The values in this table come from PET-OMat-S calculations in UPET and cover the density and lattice parameter a of 6 crystals of space group Im-3 that contain oxygen. We take the mean atomic mass from the formula, not from the calculations.

| crystal | density (g/cm³) | a (Å) | mean atomic mass (u) |
|---|---|---|---|
| CaTi4Cu3O12 | 4.92 | 7.46 | 31 |
| Hf4Zn3SnO12 | 8.31 | 7.87 | 61 |
| CaV4Cu3O12 | 5.15 | 7.39 | 31 |
| CaMn4Cu3O12 | 5.29 | 7.39 | 32 |
| WO3 | 6.71 | 7.71 | 58 |
| CaCu3Pt4O12 | 9.11 | 7.60 | 60 |

Crystals with a larger lattice parameter a mostly have a higher mean atomic mass as well. CaTi4Cu3O12 departs from this tendency: its lattice parameter a is larger than that of CaMn4Cu3O12 (7.46 Å against 7.39 Å), yet its mean atomic mass is lower (31 u against 32 u).